Calculations with rVV10, carried out in VASP 6.6.1, yielded the formation energies of the 14 crystals that contain tellurium shown in the table. No calculation is involved in the mean atomic mass, which is given by the formula of each crystal.

\begin{tabular}{lrrr}
\hline
crystal & structure & mean atomic mass (u) & formation energy (eV/atom) \\
\hline
Sn2Pb6Te3Se5 & Pm & 141.1 & -0.4754 \\
GaGeSbTe4 & R3m & 110.6 & -0.0311 \\
In2Ge2Te5 & P-3m1 & 112.5 & -0.1674 \\
GaGe2SbTe4Se & P3m1 & 102.9 & -0.1405 \\
Mo3SnTe8 & Pm & 118.9 & -0.0461 \\
Nb3WTe6Se2 & P3m1 & 115.5 & -0.3430 \\
Y2Ge2Te5 & P3m1 & 106.8 & -0.7554 \\
W2Sn2TeSe3S4 & P3m1 & 91.5 & -0.2316 \\
GeTe & R-3m & 100.1 & -0.0959 \\
InSbTe2Se & R3m & 114.2 & -0.2396 \\
Al2Ge2Te5 & P-3m1 & 93.0 & -0.2093 \\
TaSnTeSe3 & P3m1 & 110.7 & -0.3284 \\
GeTe & Pnma & 100.1 & -0.1054 \\
Ge2TeS & Pmc2\_1 & 76.2 & -0.2079 \\
\hline
\end{tabular}

Within this set, the formation energy gives no clear indication of the mean atomic mass.